### Mean nearest-neighbour distance and density in a set of crystals that contain germanium

The table covers 10 crystals that contain germanium. Its columns give the mean nearest-neighbour distance and density, computed with revTPSS in VASP. One column is different: the mean atomic mass is taken from the formula, not from the calculations.

```
crystal            mean atomic mass (u)  mean nearest-neighbour distance (Å)  density (g/cm³)
Ge8Pb3C (Pm)                     101.22                                2.404              6.8
Ge3Sn5Pb2 (Cm)                   122.58                                2.647              6.4
Ge7Sn5 (C2)                       91.83                                2.600              6.3
GeSn3C2 (P6_3mc)                  75.46                                2.276              6.3
ZrTiSi2Ge2 (F222)                 56.75                                2.632              5.9
GeSnO4 (I-4m2)                    42.56                                1.943              5.7
Ge4Sn (I-4m2)                     81.85                                2.536              5.3
BeGeAs2 (R3m)                     57.87                                2.308              4.8
CaGe2 (CdI2 type)                 61.78                                2.704              4.5
Sc2Ge2B (I4/mmm)                  49.20                                2.259              4.4
```

Of all the crystals here, Ge8Pb3C has the highest density: 6.8 g/cm³. At the other end sits Sc2Ge2B, with 4.4 g/cm³. On the whole, a crystal with a higher density also has a higher mean atomic mass. This is a tendency, not a law. GeSnO4 and CaGe2 break the pattern. With 5.7 g/cm³ against 4.5 g/cm³, GeSnO4 has the higher density. Its mean atomic mass of 42.56 u is lower than the 61.78 u of CaGe2. CaGe2 has the heavier atoms, yet it is the less dense of the two. The reason is space. Its volume per atom is 22.9 Å³, against 12.4 Å³ for GeSnO4. Density is mean atomic mass over volume per atom, so this settles it. The same happens with ZrTiSi2Ge2 and Ge4Sn. Of the two, ZrTiSi2Ge2 has the higher density: 5.9 g/cm³ as against 5.3 g/cm³. But the mean atomic mass of ZrTiSi2Ge2 is lower than that of Ge4Sn, at 56.75 u as against 81.85 u. The atoms of Ge4Sn are heavier than those of ZrTiSi2Ge2. Even so, Ge4Sn is less dense. Its volume per atom is 25.5 Å³, compared with 15.9 Å³. Since density is mean atomic mass over volume per atom, the larger volume explains it fully.